## Table of elastic constant C33, lattice parameter c and elastic constant C44 for crystals of the NiAs type

The elastic constant C33, lattice parameter c and elastic constant C44 in this table come from PET-OMAD-S calculations in UPET 0.3.1 and cover 16 crystals of the NiAs type. The mean atomic mass needs no calculation and follows directly from each formula.

```
crystal,C33 (GPa),c (Å),mean atomic mass (u),C44 (GPa)
TiO,550.2,5.75,32,191.89
VN,782.5,5.26,32,263.58
VP,383.1,6.26,41,228.78
SrO,233.2,6.16,52,35.96
TiAs,176.3,6.24,61,126.61
NbP,361.3,6.68,62,196.39
ScSe,125.8,6.59,62,74.12
VAs,313.1,6.52,63,182.18
AlRh,304.1,7.66,65,69.70
AlAg,203.9,8.83,67,33.79
AlSb,97.2,6.32,74,15.83
NiSb,173.8,5.08,90,64.42
CdTe,74.2,6.94,120,3.20
InAu,153.2,5.50,156,30.69
AuSn,152.7,5.55,158,26.37
PtPb,194.1,5.48,201,33.10
```

On the whole, elastic constant C33 rises with elastic constant C44 in this table, with some exceptions. ScSe does not fit the trend. Compared with PtPb, its elastic constant C44 is higher (74.12 GPa against 33.10 GPa), while its elastic constant C33 is lower (125.8 GPa against 194.1 GPa). A further case is TiAs compared with SrO. Its elastic constant C44 is higher (126.61 GPa versus 35.96 GPa), and still the elastic constant C33 comes out lower for TiAs, at 176.3 GPa against 233.2 GPa for SrO. The highest elastic constant C44 in the table belongs to VN (263.58 GPa), the lowest to CdTe (3.20 GPa). Down the group, the elastic constant C44 falls each time: VN 263.58 GPa, VP 228.78 GPa, VAs 182.18 GPa. Averaged over the 3 crystals that contain vanadium, the elastic constant C44 is 224.85 GPa, against 69.39 GPa for the rest.